Calculated effective hole mass and density of crystals that contain mercury

The table that follows reports the effective hole mass and density of 12 crystals that contain mercury, each calculated with LDA in CP2K 2026.2.

| crystal | structure | hole mass (mₑ) | density (g/cm³) |
|---|---|---|---|
| HgPbS2 | P3m1 | 0.56 | 6.88 |
| Mg5HgS6 | P3m1 | 0.41 | 3.12 |
| CaHgSO | P6_3mc | 0.35 | 6.32 |
| Mg7HgSe2S6 | Cm | 0.60 | 3.18 |
| Cd5HgS6 | P3m1 | 0.22 | 5.40 |
| Zn2CdHgSeS3 | Pm | 0.15 | 5.78 |
| ZnCd2HgTe4 | Pm | 0.11 | 6.50 |
| ZnHgS2 | P3m1 | 0.14 | 6.36 |
| Mg2HgSeS2 | P3m1 | 0.26 | 4.46 |
| MgHgTeSe | Pmm2 | 0.13 | 5.95 |
| Cs2HgSnTe4 | I-42m | 0.46 | 6.20 |
| TiHgO3 | Imma | 2.07 | 8.94 |

The largest effective hole mass in the table belongs to TiHgO3 (2.07 mₑ), and the smallest belongs to ZnCd2HgTe4 (0.11 mₑ). The data give no clear sign that the effective hole mass depends on the density in this set.